### Maximum atomic spin moments for a set of crystals that contain niobium

For 6 crystals that contain niobium we computed the maximum atomic spin moments at the LAK level in VASP 6.6.1. The results are given in the following table. The crystal structures used here had been relaxed beforehand with r2SCAN. We list the mean atomic mass for reference. It is taken from the formula rather than computed.

| crystal | mean atomic mass (u) | max. spin moment of an atom (μB) |
|---|---|---|
| TiNbV2O8 (P2/m) | 31 | 1.405 |
| Ti2NbVO8 (C222) | 31 | 1.751 |
| Nb3VO8 (Cmmm) | 38 | 2.219 |
| Sr2NbFeO6 (P4/mmm) | 42 | 4.126 |
| ZrHfNbVO8 (I-4) | 45 | 1.835 |
| NbVO4 (P-42_1m) | 35 | 1.801 |

The maximum atomic spin moment is largest for Sr2NbFeO6 (4.126 μB) and smallest for TiNbV2O8 (1.405 μB). On the whole, the maximum atomic spin moment goes up with the mean atomic mass: where the mean atomic mass is higher, the maximum atomic spin moment is mostly larger too. The trend does not hold for ZrHfNbVO8 and Nb3VO8. The mean atomic mass is 45 u for ZrHfNbVO8 and 38 u for Nb3VO8, while the maximum atomic spin moment is 1.835 μB for ZrHfNbVO8, which is smaller than the 2.219 μB of Nb3VO8. Not every crystal here is known to be makeable. Calculations like these cannot show that, and some exist only on paper.